## Surface energy and mean nearest-neighbour distance across films with (010) faces, calculated values

I ran SevenNet-l3i5 calculations in SevenNet for 11 films with (010) faces and collected their surface energy and mean nearest-neighbour distance in the table below.

\begin{tabular}{lrrrr}
\hline
crystal & crystal structure & film & surface energy (J/m²) & mean nearest-neighbour distance (Å) \\
\hline
HfTiNb2C4(010) & C2/m & 4.7 Å & 3.123 & 2.1730 \\
TiO2(010) & P2\_1/c & 9.7 Å & 1.663 & 1.8771 \\
TiAl2CoNi2(010) & Amm2 & 8.3 Å & 1.596 & 2.4562 \\
PdPtSi2(010) & P2\_1/m & 7.1 Å & 1.177 & 2.4044 \\
TiIrO4(010) & P2\_1/c & 4.6 Å & 1.135 & 1.8705 \\
FeAsS(010) & P2\_1/c & 11.2 Å & 0.997 & 2.2411 \\
AlGa2InP4(010) & Cm & 4.0 Å & 0.543 & 2.3506 \\
AlGa2As3(010) & Imm2 & 12.1 Å & 0.529 & 2.4652 \\
MgSi(010) & P-1 & 17.3 Å & 0.460 & 2.5687 \\
Cd4Se3S(010) & Cm & 10.8 Å & 0.250 & 2.5935 \\
K2BiSbTe4(010) & C2/m & 8.9 Å & 0.158 & 3.0497 \\
\hline
\end{tabular}

Surface energy and mean nearest-neighbour distance broadly move in opposite directions. Most crystals with a higher surface energy have a smaller mean nearest-neighbour distance. An example against the trend: TiAl2CoNi2(010) has a higher surface energy than FeAsS(010), 1.596 J/m² compared with 0.997 J/m², and still a larger mean nearest-neighbour distance, 2.4562 Å compared with 2.2411 Å.